Crystals of space group I4/mmm: calculated formation energy, volume per atom and minimum direct gap

Here are the formation energy, volume per atom and minimum direct gap I calculated for 10 crystals of space group I4/mmm, using PBE as implemented in VASP. The mean atomic mass in the table is not a result of the calculations but follows directly from the formula.

| crystal | formation energy (eV/atom) | mean atomic mass (u) | volume per atom (Å³) | minimum direct gap (eV) |
|---|---|---|---|---|
| Y2Sc2AlN5 | -1.563 | 36.47 | 12.496 | 0.257 |
| Na5Au3O4 | -0.870 | 64.15 | 16.379 | 0.263 |
| Na5Ag3O4 | -0.846 | 41.88 | 16.448 | 0.422 |
| ZnPb2S3 | -0.472 | 95.99 | 24.875 | 1.024 |
| Ca4Sb2O | -1.633 | 59.98 | 25.964 | 1.181 |
| Ba4PbO5 | -2.184 | 83.65 | 21.386 | 1.235 |
| Ba4CdO5 | -2.139 | 74.17 | 20.804 | 1.731 |
| LiCuO | -1.217 | 28.83 | 11.693 | 1.754 |
| Lu2MgO4 | -3.089 | 62.61 | 11.616 | 3.373 |
| Sr2HfO4 | -3.199 | 59.68 | 15.513 | 3.846 |

The minimum direct gap tends to move opposite to the formation energy, in the sense that crystals whose formation energy is higher mostly have a smaller minimum direct gap. An example that does not follow the pattern is ZnPb2S3, whose formation energy of -0.472 eV/atom exceeds the -1.563 eV/atom of Y2Sc2AlN5, while the minimum direct gap of ZnPb2S3 (1.024 eV) is larger than that of Y2Sc2AlN5 (0.257 eV). No crystal in the table has a minimum direct gap above that of Sr2HfO4, which is 3.846 eV, or below that of Y2Sc2AlN5, which is 0.257 eV.

PBE usually gives volumes slightly larger than measured, and so densities that are slightly too low.